Using VASP and the rev-vdW-DF2 method, we computed the volumes per atom for 6 crystals of two elements, and the table gathers them in one place. The mean atomic mass was not computed in the calculations but derived from the formula.

| crystal | mean atomic mass (u) | volume per atom (Å³) |
|---|---|---|
| SbTe2 (CdI2 type) | 126 | 31.59 |
| HgS (rock salt) | 116 | 21.18 |
| CoTe2 (Pa-3) | 105 | 20.66 |
| Mg4Pd (Ccce) | 41 | 22.06 |
| BS (P-3m1) | 21 | 13.78 |
| Al2O3 (C2/m) | 20 | 9.53 |

There is a general tendency in the table for a larger volume per atom to go along with a higher mean atomic mass. Compare Mg4Pd and HgS: the volume per atom is larger for Mg4Pd (22.06 Å³, against 21.18 Å³), while the mean atomic mass is lower (41 u, against 116 u). No crystal here exceeds SbTe2 in volume per atom, which reaches 31.59 Å³, and none falls below Al2O3, at 9.53 Å³.